## Calculated surface energy and mean nearest-neighbour distance for films that contain molybdenum

The table lists surface energy and mean nearest-neighbour distance for 11 films that contain molybdenum, all calculated with PET-OMAD-S in UPET 0.3.1.

```
crystal         crystal structure    film  surface energy (J/m²)  mean nearest-neighbour distance (Å)
Ta5W4Mo(110)               P4/mmm   9.1 Å                   3.05                               2.7171
TaMo(010)                    Cmmm   6.9 Å                   2.79                               2.7061
Pt2Mo(001)                   Immm   4.1 Å                   2.63                               2.6933
NbW2Mo(010)                  Imm2   6.8 Å                   3.13                               2.6927
Ti2AlMo(110)              Heusler   8.9 Å                   2.10                               2.6488
AlCu2Mo(110)               P4/mmm   3.9 Å                   1.66                               2.4815
MoP2(010)                  Cmc2_1  11.1 Å                   1.45                               2.2654
Ba2CaMoO6(110)              Fm-3m  11.8 Å                   0.92                               2.1123
NaMoO2(11-20)                R-3m   5.6 Å                   0.94                               2.0779
VMoN2(11-20)                P-6m2   7.1 Å                   2.20                               1.9913
CaMoO4(101)                I4_1/a   4.7 Å                   0.45                               1.8461
```

- Where the surface energy was higher, the mean nearest-neighbour distance was mostly larger too.
- VMoN2(11-20) and MoP2(010) did not fit the tendency. VMoN2(11-20) had the higher surface energy, 2.20 J/m² against 1.45 J/m², and still the smaller mean nearest-neighbour distance, 1.9913 Å against 2.2654 Å.
- The 3 crystals that contain oxygen had a mean surface energy of 0.77 J/m², the others one of 2.38 J/m².
- The highest surface energy was found for NbW2Mo(010), at 3.13 J/m². The lowest surface energy was that of CaMoO4(101), at 0.45 J/m².